Numerical experiment: minimum direct gap and volume per atom of crystals that contain indium

HSE06 calculations in the unnamed code supplied the minimum direct gap and volume per atom of the 17 crystals that contain indium in the following table.

| crystal | minimum direct gap (eV) | volume per atom (Å³) |
|---|---|---|
| Zn2InCuS4 (I-42m) | 2.1 | 20.73 |
| In2CuAgS4 (I-4) | 1.3 | 23.11 |
| InAuS2 (I-42d) | 0.4 | 24.19 |
| Sc2InN3 (C2/c) | 2.6 | 11.71 |
| MgGaInS4 (R3m) | 1.8 | 21.55 |
| Li2InBS4 (I-4) | 4.1 | 18.71 |
| Y3Sc2InN6 (C2/m) | 1.7 | 13.18 |
| In4AsP3 (P3m1) | 1.1 | 26.36 |
| AlIn3Sb4 (P3m1) | 0.7 | 33.57 |
| In3AgAs2Se2 (P-4m2) | 0.5 | 28.41 |
| In2CuAgTe2Se2 (C2) | 0.8 | 29.35 |
| GaInAg2S4 (I-4) | 1.9 | 23.27 |
| Ba2GaIn3O8 (P3) | 3.2 | 18.53 |
| In2Cu2Te3S (C2) | 1.0 | 28.07 |
| In2GeTe (I-42d) | 0.4 | 32.81 |
| MgGaInO4 (R3m) | 3.9 | 11.59 |
| Mg2InCuS4 (I-42m) | 2.5 | 22.14 |

The largest volume per atom belongs to AlIn3Sb4 (33.57 Å³) and the smallest to MgGaInO4 (11.59 Å³). The volume per atom and the minimum direct gap broadly run against each other: crystals whose volume per atom is larger mostly have a smaller minimum direct gap. The tendency fails for Mg2InCuS4 relative to Y3Sc2InN6: the volume per atom is larger for Mg2InCuS4 (22.14 Å³, as against 13.18 Å³), whereas the minimum direct gap is larger (2.5 eV, as against 1.7 eV). Dividing the table by whether the crystals contain tellurium gives a mean volume per atom of 30.08 Å³ for the 3 that do and 21.22 Å³ for those that do not.